We ran r2SCAN calculations in the unnamed code for 8 films with (110) faces, and the table shows the resulting work function, density of states near the Fermi level and surface energy.

| crystal | crystal structure | film | work function (eV) | DOS within 0.2 eV of the Fermi level (states/eV per atom) | surface energy (J/m²) |
|---|---|---|---|---|---|
| RuOsB4(110) | Pmm2 | 12.2 Å | 5.43 | 0.3 | 2.161 |
| Sn(110) | fcc | 6.8 Å | 4.15 | 0.4 | 0.154 |
| HfTiSi4(110) | F222 | 8.5 Å | 4.10 | 0.5 | 2.204 |
| YPt2Ge2(110) | P4/nmm | 6.3 Å | 4.32 | 0.6 | 1.200 |
| InSn(110) | P4/mmm | 4.7 Å | 4.43 | 0.6 | 0.475 |
| Ti2N(110) | rutile | 3.5 Å | 3.72 | 0.8 | 2.570 |
| Mo(110) | bcc | 8.9 Å | 4.65 | 0.9 | 3.084 |
| Ru2Mo(110) | C2/m | 5.2 Å | 4.53 | 1.1 | 3.116 |

Crystals with a higher surface energy tend to have a higher density of states near the Fermi level as well, though not in every case. The trend does not hold for RuOsB4(110) and InSn(110). RuOsB4(110) has a higher surface energy than InSn(110) (2.161 J/m² and 0.475 J/m²). Its density of states near the Fermi level of 0.3 states/eV per atom is still lower than the 0.6 states/eV per atom of InSn(110). The highest density of states near the Fermi level in this set belongs to Ru2Mo(110) (1.1 states/eV per atom). The lowest belongs to RuOsB4(110) (0.3 states/eV per atom).